Calculated volume per atom and isotopically pure lattice thermal conductivity at 300 K for crystals of three elements

The table below lists the volume per atom and isotopically pure lattice thermal conductivity at 300 K of 6 crystals of three elements, as calculated with PET-MAD-S 1.6 in UPET.

```
crystal,structure,volume per atom (Å³),"lattice thermal conductivity at 300 K, single isotopes (W/(m K))"
Zn6SeS5,P3m1,20.095,19.05
GaAlAs2,P3m1,22.893,32.13
ScAlP2,P3m1,23.385,13.13
InCuSe2,I-42d,24.589,6.18
Zn4Te3Se,P-4m2,27.022,15.76
CsLaTe2,R-3m,43.431,1.51
```

Of the crystals listed, CsLaTe2 has the largest volume per atom, 43.431 Å³, and Zn6SeS5 the smallest, 20.095 Å³. In general, a higher isotopically pure lattice thermal conductivity at 300 K goes together with a smaller volume per atom. An exception is GaAlAs2. Its isotopically pure lattice thermal conductivity at 300 K of 32.13 W/(m K) exceeds the 19.05 W/(m K) of Zn6SeS5, but its volume per atom, 22.893 Å³, is larger than that of Zn6SeS5, 20.095 Å³.